We calculated the minimum optical phonon frequency, mean nearest-neighbour distance and maximum zone-centre phonon frequency without LO shift of 9 crystals of the NiAs type with PBE, using Quantum ESPRESSO, and collect the values below.

| crystal | min. optical phonon at Γ (cm⁻¹) | mean nearest-neighbour distance (Å) | max. phonon at Γ, no LO shift (cm⁻¹) |
|---|---|---|---|
| ZnS | 17 | 2.56 | 280.7 |
| LiI | 54 | 3.00 | 323.0 |
| LiBr | 70 | 2.75 | 383.2 |
| MgTe | 91 | 2.99 | 298.0 |
| LiCl | 110 | 2.57 | 435.1 |
| TaN | 115 | 2.24 | 654.7 |
| HfN | 124 | 2.28 | 639.0 |
| NbN | 167 | 2.24 | 639.1 |
| ZrN | 170 | 2.30 | 618.1 |

Going down the group in the series LiCl 2.57 Å, LiBr 2.75 Å, LiI 3.00 Å, the mean nearest-neighbour distance increases at every step. In most pairs of crystals, the one with the higher maximum zone-centre phonon frequency without LO shift has the smaller mean nearest-neighbour distance. LiI and ZnS go against this tendency. LiI has the higher maximum zone-centre phonon frequency without LO shift (323.0 cm⁻¹ against 280.7 cm⁻¹), yet its mean nearest-neighbour distance, 3.00 Å, is larger than that of ZnS, 2.56 Å.